# Volume per atom and bulk modulus of crystals of space group P4/mmm from calculation

The volume per atom and bulk modulus shown in the table for 17 crystals of space group P4/mmm are not measured but computed, using PBE as implemented in SIESTA.

```
crystal  volume per atom (Å³)  bulk modulus (GPa)
GeSiC2                    9.7               187.2
CaCuO2                   12.2               120.1
YAlN2                    12.3               172.8
CoRu2W                   13.5               306.7
SrCuO2                   13.7               110.0
LiInO                    14.0                64.0
Al3Cu                    15.1                93.7
AgPt                     16.6               145.5
NaP                      18.0                46.1
Li2MgHg                  18.3                36.7
CdHgS2                   21.4                71.4
Zn2TeSe                  21.5                70.3
KNa2AuO                  23.0                29.3
LaH2F                    24.9                37.4
NaSb                     26.7                33.0
SrCaPBr                  28.7                40.8
SrCa2La                  41.7                22.0
```

Of all the crystals in the table, CoRu2W has the highest bulk modulus, at 306.7 GPa, whereas SrCa2La has the lowest bulk modulus, at 22.0 GPa. On the whole, the volume per atom and the bulk modulus move in opposite directions: where the volume per atom is larger, the bulk modulus is mostly lower, with some exceptions.

SrCaPBr and KNa2AuO run against this tendency. SrCaPBr has the larger volume per atom (28.7 Å³ against 23.0 Å³), while its bulk modulus of 40.8 GPa is higher than the 29.3 GPa of KNa2AuO. A close similarity in volume per atom does not guarantee one in bulk modulus. CoRu2W (13.5 Å³) and SrCuO2 (13.7 Å³) are a case in point, with a bulk modulus of 306.7 GPa and 110.0 GPa. A mean bulk modulus of 36.1 GPa is found for the 3 crystals that contain sodium, against 105.6 GPa for all the rest.